**Calculated lattice parameter a, transverse speed of sound and elastic constant C11 of crystals of space group P-4m2 that contain selenium**

The lattice parameter a, transverse speed of sound and elastic constant C11 of 10 crystals of space group P-4m2 that contain selenium are listed below. They were computed with UPET 0.3.1, using PET-MAD-S 1.6.

| crystal | a (Å) | transverse speed of sound (km/s) | C11 (GPa) |
|---|---|---|---|
| Ca2CdSe2F2 | 3.91 | 2.53 | 117.5 |
| Sr2CdSe2F2 | 4.08 | 2.37 | 105.8 |
| MgZnSe2 | 4.10 | 2.32 | 90.8 |
| MgCu2Se2 | 4.32 | 2.23 | 104.2 |
| Ba2CdSe2F2 | 4.29 | 2.13 | 89.8 |
| ZnCdSe2 | 4.14 | 1.98 | 86.8 |
| MgCdSe2 | 4.27 | 1.96 | 75.4 |
| InCuSe2 | 4.13 | 1.93 | 96.5 |
| MgHgSe2 | 4.32 | 1.66 | 72.5 |
| Hg4Te3Se | 4.59 | 1.19 | 60.1 |

The table shows a link between the two properties. A higher elastic constant C11 mostly comes with a higher transverse speed of sound. InCuSe2 and Ba2CdSe2F2 go against this tendency. The elastic constant C11 of InCuSe2 is higher, 96.5 GPa against 89.8 GPa. Yet its transverse speed of sound is lower, 1.93 km/s against 2.13 km/s.